Calculated Poisson's ratio and transverse speed of sound for crystals of space group Fmmm

The data set contains 12 crystals of space group Fmmm. For each, the Poisson's ratio and transverse speed of sound were calculated with PBEsol, using the unnamed plane-wave code.

| crystal | Poisson's ratio | transverse speed of sound (km/s) |
|---|---|---|
| NbW2Si6 | 0.1859 | 4.49 |
| TaW2Si6 | 0.1854 | 4.24 |
| NbMoSi | 0.2900 | 3.74 |
| HfMoSi | 0.2545 | 3.26 |
| Ti3TaMn4 | 0.3141 | 3.24 |
| HfTaSi | 0.2281 | 3.10 |
| AlW2 | 0.2989 | 2.76 |
| Al2Ni3Pt3 | 0.3061 | 2.76 |
| TaW6 | 0.2985 | 2.73 |
| Nb3W2 | 0.3451 | 2.48 |
| In3Ru2Pb | 0.2838 | 2.36 |
| Cs2AgAuO2 | 0.3348 | 1.22 |

In general, a higher Poisson's ratio is accompanied by a lower transverse speed of sound, with some exceptions. The tendency does not hold for Ti3TaMn4 and In3Ru2Pb. Although the Poisson's ratio of Ti3TaMn4 is higher (0.3141 compared with 0.2838), its transverse speed of sound, 3.24 km/s, is higher than that of In3Ru2Pb, 2.36 km/s. Of the crystals listed, 5 contain silicon. Their mean transverse speed of sound is 3.77 km/s, against 2.51 km/s for the remainder. Within the table, the transverse speed of sound is highest for NbW2Si6, at 4.49 km/s, and lowest for Cs2AgAuO2, at 1.22 km/s.